Calculated mean nearest-neighbour distance and band gap are given for 9 crystals that contain cadmium. The calculations used r2SCAN and were run in the unnamed code.

```json
[
  {"crystal": "SrCd2BiSb (P3m1)", "mean nearest-neighbour distance (Å)": 3.03, "band gap (eV)": 0.00},
  {"crystal": "ThCd2 (P6/mmm)", "mean nearest-neighbour distance (Å)": 3.08, "band gap (eV)": 0.00},
  {"crystal": "Mg3CdGe2 (Pn-3m)", "mean nearest-neighbour distance (Å)": 2.77, "band gap (eV)": 0.00},
  {"crystal": "CdO (wurtzite)", "mean nearest-neighbour distance (Å)": 2.19, "band gap (eV)": 0.18},
  {"crystal": "HgCdTe2 (P-4m2)", "mean nearest-neighbour distance (Å)": 2.84, "band gap (eV)": 0.28},
  {"crystal": "Cd2SiSnP4 (I-4)", "mean nearest-neighbour distance (Å)": 2.37, "band gap (eV)": 1.58},
  {"crystal": "MgCd3S4 (P-43m)", "mean nearest-neighbour distance (Å)": 2.49, "band gap (eV)": 2.12},
  {"crystal": "Mg3CdS4 (P-43m)", "mean nearest-neighbour distance (Å)": 2.46, "band gap (eV)": 3.29},
  {"crystal": "CdSO4 (Cmcm)", "mean nearest-neighbour distance (Å)": 1.61, "band gap (eV)": 4.02}
]
```

In this table the mean nearest-neighbour distance is largest for ThCd2 and smallest for CdSO4, with values of 3.08 Å and 1.61 Å. A larger mean nearest-neighbour distance mostly goes with a smaller band gap in this set. A counterexample is MgCd3S4 against CdO: its mean nearest-neighbour distance is larger (2.49 Å against 2.19 Å), but its band gap of 2.12 eV is larger than the 0.18 eV of CdO.